### Results for point defects in crystals that contain arsenic: outward shift of the neighbours and maximum shift of a host atom

For 14 point defects in crystals that contain arsenic, we calculated the outward shift of the neighbours and maximum shift of a host atom with MACE-MPA-0, using MACE 0.3.16. The results are collected in the following table.

| crystal | crystal structure | defect | mean outward shift of neighbours (Å) | max. shift of a host atom (Å) |
|---|---|---|---|---|
| AlInAs2 | P-4m2 | As vacancy, cell of 31 atoms | -0.421 | 0.67 |
| Al4Sb2AsP | R3m | Al vacancy (next to 1 As and 3 Sb), cell of 31 atoms | -0.302 | 0.35 |
| Al2AsP | P-4m2 | Al vacancy, cell of 31 atoms | -0.249 | 0.50 |
| In5SbAs3P | Cm | Sb-on-As antisite (site 1 of 3), cell of 30 atoms | 0.128 | 0.14 |
| Ga7InAs8 | Cm | Ga vacancy (site 6 of 7), cell of 31 atoms | -0.240 | 0.28 |
| Ga2InSbAs2 | P3m1 | Ga-on-As antisite (next to 3 Ga and 1 In), cell of 24 atoms | -0.049 | 0.10 |
| GaIn2SbAs2 | P3m1 | As-on-Sb antisite, cell of 24 atoms | -0.114 | 0.13 |
| MoAsP | Cm | Mo-on-As antisite (6-fold site), cell of 36 atoms | -0.007 | 0.06 |
| Ga6AsP5 | P3m1 | As-on-Ga antisite (site 2 of 6), cell of 36 atoms | 0.073 | 0.09 |
| In4Sb2AsP | P3m1 | Sb-on-P antisite, −0.75% biaxial strain in the (0001) plane, cell of 32 atoms | 0.183 | 0.31 |
| Al2Ga3Sb4As | R3m | Sb-on-Ga antisite (site 3 of 3), cell of 30 atoms | 0.196 | 0.24 |
| In4Sb3As | R3m | Sb vacancy (site 3 of 3), cell of 31 atoms | -0.622 | 0.98 |
| In3As2P | P3m1 | P-on-In antisite (next to 4 As), cell of 24 atoms | -0.123 | 0.15 |
| Al5Ga3As8 | Cm | Al vacancy (site 4 of 4), cell of 31 atoms | -0.243 | 0.26 |

The maximum shift of a host atom and the outward shift of the neighbours tend to move in opposite directions: where the maximum shift of a host atom is larger, the outward shift of the neighbours is usually smaller. This does not hold for the Sb-on-P antisite in In4Sb2AsP and the As-on-Sb antisite in GaIn2SbAs2. The maximum shift of a host atom of the Sb-on-P antisite in In4Sb2AsP is larger (0.31 Å against 0.13 Å), but its outward shift of the neighbours of 0.183 Å is larger than the -0.114 Å of the As-on-Sb antisite in GaIn2SbAs2.